In the following table, 17 crystals that contain tellurium are compared by their maximum zone-centre phonon frequency without LO shift and density. These values come from calculations with MACE-MPA-0 in MACE.

| crystal | structure | max. phonon at Γ, no LO shift (cm⁻¹) | density (g/cm³) |
|---|---|---|---|
| GaInTeSe | Ima2 | 237.6 | 5.5 |
| Zn4Te2SeS | Pmm2 | 260.3 | 5.0 |
| In2TeO2 | I4/mmm | 505.5 | 7.2 |
| MgZnHgTe3 | P3m1 | 246.4 | 5.5 |
| K4TeSe | R-3m | 124.8 | 2.4 |
| AlAuTe2 | P-3m1 | 194.8 | 7.9 |
| TiCdTeO2 | P4/mmm | 354.0 | 5.9 |
| RbYTeO | Pmm2 | 360.9 | 3.9 |
| Hf2TeN2 | Immm | 542.6 | 9.0 |
| Ta3Te2 | Aem2 | 196.6 | 9.9 |
| CdPb3Te2S2 | P4/mmm | 161.5 | 7.2 |
| Cd4SnTeS4 | R3m | 235.1 | 5.9 |
| Mg4TeSe3 | P-43m | 279.2 | 3.3 |
| Pb5Te2SeS2 | I4mm | 237.7 | 7.5 |
| Mg2Pb4TeSe4S | Amm2 | 267.4 | 6.6 |
| Mg4CdTeS4 | R3m | 364.5 | 3.0 |
| In2TeC | R3m | 453.7 | 6.1 |

Knowing the density of a crystal here does not say much about its maximum zone-centre phonon frequency without LO shift.